## Elastic constant C11, Young's modulus and c-axis lattice thermal conductivity at 300 K calculated for crystals of two elements

The table below gives elastic constant C11, Young's modulus and c-axis lattice thermal conductivity at 300 K for 8 crystals of two elements. All values were obtained from PET-OMAD-S calculations carried out in UPET.

| crystal | C11 (GPa) | Young's modulus (GPa) | c-axis lattice thermal conductivity at 300 K (W/(m K)) |
|---|---|---|---|
| SiGe2 (I4_1/amd) | 137.0 | 107.5 | 35 |
| Si3Ge11 (R3m) | 132.6 | 105.2 | 22 |
| AlAs (wurtzite) | 121.9 | 90.8 | 58 |
| Si3Sn (R3m) | 120.3 | 88.7 | 30 |
| Ge11Sn3 (R3m) | 98.5 | 75.0 | 8 |
| Ge11Pb3 (R3m) | 81.0 | 57.9 | 2 |
| CdTe (wurtzite) | 57.7 | 35.4 | 6 |
| SiSe2 (I-42d) | 40.3 | 36.3 | 4 |

In general, the elastic constant C11 is higher where the c-axis lattice thermal conductivity at 300 K is higher, with some exceptions. Compared with SiGe2, AlAs has a higher c-axis lattice thermal conductivity at 300 K (58 W/(m K) versus 35 W/(m K)) but an elastic constant C11 that is lower (121.9 GPa versus 137.0 GPa), contrary to the general tendency. The c-axis lattice thermal conductivity at 300 K ranges from 2 W/(m K) for Ge11Pb3 to 58 W/(m K) for AlAs.